Table: change in volume per atom and distance to the site's neighbours for point defects in crystals that contain nickel

This table lists the change in volume per atom and distance to the site's neighbours of 11 point defects in crystals that contain nickel. All values were calculated with MACE-MPA-0 in MACE.

| crystal | crystal structure | defect | change in volume (%) | mean distance to neighbours (Å) |
|---|---|---|---|---|
| ScNi2 | cubic Laves | Hf-doped, cell of 24 atoms | 0.01 | 2.8767 |
| MnFeNi6 | Fm-3m | Co-doped, cell of 32 atoms | 0.05 | 2.5112 |
| NiSi | P2_13 | 25% Bi | 22.44 | 2.7658 |
| Ni2SiO4 | spinel | N-doped, cell of 28 atoms | -0.22 | 1.7368 |
| CoNiRu | P3m1 | 25% Au | 2.83 | 2.6515 |
| Ni3TeO6 | R3 | Nb-doped, cell of 40 atoms | -0.39 | 2.0220 |
| Ni2Pt | P-3m1 | 25% Ag, −3% biaxial strain in the (0001) plane | 5.49 | 2.7195 |
| TlNi2Se2 | I4/mmm | S-doped, cell of 25 atoms | -1.20 | 2.2151 |
| Al4CoNi3 | Pmmm | 8.33% Ag | 2.16 | 2.6131 |
| Ta2Ni3 | P4/nmm | V-doped, cell of 40 atoms | -0.87 | 2.5569 |
| Ni2BiAs | P-6m2 | Pb-doped, cell of 32 atoms | -0.14 | 2.6737 |

There is a trend here. As the change in volume per atom goes up, the distance to the site's neighbours tends to go up too. Expect some exceptions. Not every pair follows the trend. For CoNiRu with 25% Au the change in volume per atom is 2.83 % and the distance to the site's neighbours is 2.6515 Å. For Hf-doped ScNi2 they are 0.01 % and 2.8767 Å. So CoNiRu with 25% Au has the larger change in volume per atom, but its distance to the site's neighbours is smaller. In this set, Hf-doped ScNi2 has the largest distance to the site's neighbours: 2.8767 Å. N-doped Ni2SiO4 lies at the other end, with 1.7368 Å.